Calculated effective hole mass and band gap of sheets that contain gallium

The table covers 7 sheets that contain gallium. Each row gives effective hole mass and band gap as calculated with PBEsol, using GPAW.

| crystal | hole mass (mₑ) | band gap (eV) |
|---|---|---|
| Al3GaIn2Te2Se4 | 2.07 | 1.88 |
| GaIn2Sb3Se9 | 0.37 | 0.69 |
| Ga3Sb3TeSe6S2 | 0.35 | 0.40 |
| Ga2Sb2Te2SeS3 | 0.24 | 0.64 |
| Al4GaInTe2Se4 | 0.24 | 1.65 |
| AlGaIn2Te2Se2 | 0.23 | 1.19 |
| AlGaTl2Te2Se2 | 0.23 | 0.79 |

The band gap ranges from 0.40 eV for Ga3Sb3TeSe6S2 up to 1.88 eV for Al3GaIn2Te2Se4. The band gap tells you little about the effective hole mass here. The two show no clear link in this table. The crystals that contain antimony (3 of them) have a mean band gap of 0.58 eV, the others one of 1.38 eV.